### Results for crystals of space group P1: formation energy, Debye temperature and Poisson's ratio

This section turns to 7 crystals of space group P1, whose formation energy, Debye temperature and Poisson's ratio were computed with MACE-MPA-0 as implemented in MACE 0.3.16 and are listed in the table that follows. The calculations do not indicate whether every crystal listed here can be made, and some of them are so far known only on paper.

```
crystal,formation energy (eV/atom),elastic Debye temperature (K),Poisson's ratio
Al5Ga3C2O8,-2.04,554.76,0.2842
AlGa2InSb4,-0.15,224.01,0.2908
Al2Ga4AsP5,-0.48,405.86,0.2871
CdCu2GeTe4,-0.16,153.57,0.3639
ScAlGa2O6,-2.67,535.58,0.3177
Mg3ZnCd2O6,-2.00,363.62,0.3516
Li4GeSn3N4O4,-1.05,417.06,0.2441
```

Of all the crystals listed, AlGa2InSb4 shows the highest formation energy (-0.15 eV/atom), while the lowest formation energy belongs to ScAlGa2O6 (-2.67 eV/atom). In most cases, a crystal whose formation energy is higher than that of another has the lower Debye temperature of the two, though some pairs depart from this pattern. Al5Ga3C2O8 runs against this tendency: its formation energy of -2.04 eV/atom is higher than that of ScAlGa2O6 (-2.67 eV/atom), yet its Debye temperature, 554.76 K, is higher than the 535.58 K found for ScAlGa2O6. Averaging the formation energy separately gives -1.94 eV/atom for the 4 crystals that contain oxygen and -0.26 eV/atom for the rest of the table.